The table collects calculated formation energy and mean nearest-neighbour distance for 16 crystals that contain oxygen. The method was SevenNet-l3i5+D3(BJ), and the program SevenNet.

```json
[
  {"crystal": "YInO3", "structure": "R32", "formation energy (eV/atom)": -2.5947, "mean nearest-neighbour distance (Å)": 2.19},
  {"crystal": "NaSn2BiO6", "structure": "P4/mmm", "formation energy (eV/atom)": -1.5302, "mean nearest-neighbour distance (Å)": 2.18},
  {"crystal": "K2AgAuO4", "structure": "P-1", "formation energy (eV/atom)": -0.6893, "mean nearest-neighbour distance (Å)": 2.17},
  {"crystal": "MgZnO2", "structure": "R-3m", "formation energy (eV/atom)": -2.0998, "mean nearest-neighbour distance (Å)": 2.12},
  {"crystal": "Ba3Sr2Ta2Nb2O15", "structure": "P3m1", "formation energy (eV/atom)": -3.0035, "mean nearest-neighbour distance (Å)": 2.09},
  {"crystal": "MgSnO2", "structure": "I4mm", "formation energy (eV/atom)": -1.8513, "mean nearest-neighbour distance (Å)": 2.06},
  {"crystal": "ZrZnO3", "structure": "R3c", "formation energy (eV/atom)": -2.5383, "mean nearest-neighbour distance (Å)": 2.02},
  {"crystal": "ScBiO4", "structure": "I-4", "formation energy (eV/atom)": -1.6013, "mean nearest-neighbour distance (Å)": 1.99},
  {"crystal": "NbNO", "structure": "C2/m", "formation energy (eV/atom)": -1.6058, "mean nearest-neighbour distance (Å)": 1.95},
  {"crystal": "HfGeO4", "structure": "P2/c", "formation energy (eV/atom)": -2.5569, "mean nearest-neighbour distance (Å)": 1.91},
  {"crystal": "Al3InO6", "structure": "R3", "formation energy (eV/atom)": -2.6867, "mean nearest-neighbour distance (Å)": 1.90},
  {"crystal": "AlInCu2O4", "structure": "C2/m", "formation energy (eV/atom)": -1.5690, "mean nearest-neighbour distance (Å)": 1.90},
  {"crystal": "AlGaO3", "structure": "R-3", "formation energy (eV/atom)": -2.5043, "mean nearest-neighbour distance (Å)": 1.89},
  {"crystal": "AlGaO3", "structure": "Cmc2_1", "formation energy (eV/atom)": -2.3978, "mean nearest-neighbour distance (Å)": 1.84},
  {"crystal": "TiGeO4", "structure": "F-43m", "formation energy (eV/atom)": -2.2540, "mean nearest-neighbour distance (Å)": 1.76},
  {"crystal": "Na3LiC2O6", "structure": "P-6m2", "formation energy (eV/atom)": -1.7558, "mean nearest-neighbour distance (Å)": 1.68}
]
```

Of all the crystals listed, K2AgAuO4 has the highest formation energy (-0.6893 eV/atom) and Ba3Sr2Ta2Nb2O15 the lowest (-3.0035 eV/atom). Ordering the crystals by mean nearest-neighbour distance does not bring any evident order to their formation energy. Compare HfGeO4 and AlInCu2O4. Their mean nearest-neighbour distance is almost equal, at 1.91 Å and 1.90 Å, whereas the formation energy is -2.5569 eV/atom for the one and -1.5690 eV/atom for the other.